A comparison of distance to the site's neighbours and change in volume per atom among point defects in crystals that contain magnesium

For 7 point defects in crystals that contain magnesium, the distance to the site's neighbours and change in volume per atom were calculated with PBEsol using the unnamed code, and the results are collected in the following table.

| crystal | crystal structure | defect | mean distance to neighbours (Å) | change in volume (%) |
|---|---|---|---|---|
| MgAu2Sn2Pb | R3m | 25% Ge | 2.74 | -2.35 |
| Mg2AsI | P3m1 | 11.1% Te, −0.75% biaxial strain in the (0001) plane | 2.77 | 0.13 |
| MgB2 | P6/mmm | Ag-doped, cell of 72 atoms | 2.52 | 0.22 |
| LiMg7 | P-6m2 | 16.7% Zr | 3.14 | 0.40 |
| MgMnCr4Se8 | F-43m | Cd-doped, cell of 28 atoms | 2.73 | 1.69 |
| Mg2C | antifluorite | 2.5% Se | 2.37 | 1.89 |
| Mg2ZrO4 | I-42d | 12.5% N | 2.05 | 2.30 |

Among all entries, the largest distance to the site's neighbours is found for LiMg7 with 16.7% Zr and the smallest distance to the site's neighbours for Mg2ZrO4 with 12.5% N, with values of 3.14 Å and 2.05 Å respectively. Sorting the crystals by distance to the site's neighbours reveals a general tendency for the change in volume per atom to be smaller where the distance to the site's neighbours is larger. Comparing LiMg7 with 16.7% Zr with MgAu2Sn2Pb with 25% Ge shows a departure from the tendency: LiMg7 with 16.7% Zr has the larger distance to the site's neighbours (3.14 Å versus 2.74 Å) but the larger change in volume per atom (0.40 % versus -2.35 %).